**Effective electron mass, minimum direct gap and effective hole mass across crystals of three elements**

Below are effective electron mass, minimum direct gap and effective hole mass of 8 crystals of three elements. None of the values is measured. They were computed in SIESTA with revPBE. Structure relaxation used a different method: PBEsol. Unlike the other columns, the mean atomic mass is taken from the formula.

\begin{tabular}{lrrrrr}
\hline
crystal & structure & electron mass (mₑ) & minimum direct gap (eV) & hole mass (mₑ) & mean atomic mass (u) \\
\hline
Al5GaN6 & P3m1 & 0.307 & 3.65 & 0.768 & 24 \\
Zr3Si3N8 & R3 & 1.082 & 2.48 & 1.475 & 34 \\
Mg4CdS5 & R3m & 0.263 & 2.65 & 0.646 & 37 \\
Hf3Si3N8 & R3 & 0.999 & 2.83 & 1.529 & 52 \\
YTaO4 & P2\_1 & 1.380 & 3.34 & 1.880 & 56 \\
ZrHf3S8 & Pmm2 & 0.484 & 0.81 & 0.369 & 74 \\
NaCaI3 & Pnma & 0.926 & 3.68 & 1.143 & 89 \\
CsCaI3 & Pnma & 0.792 & 3.74 & 0.922 & 111 \\
\hline
\end{tabular}

At the top of the effective electron mass range is YTaO4, with 1.380 mₑ. At the bottom is Mg4CdS5, with 0.263 mₑ. The effective electron mass and the effective hole mass tend to rise together. Crystals with a larger effective electron mass mostly have a larger effective hole mass. Zr3Si3N8 goes against this trend. Its effective electron mass is larger than that of Hf3Si3N8, 1.082 mₑ against 0.999 mₑ. Yet its effective hole mass is smaller, 1.475 mₑ against 1.529 mₑ.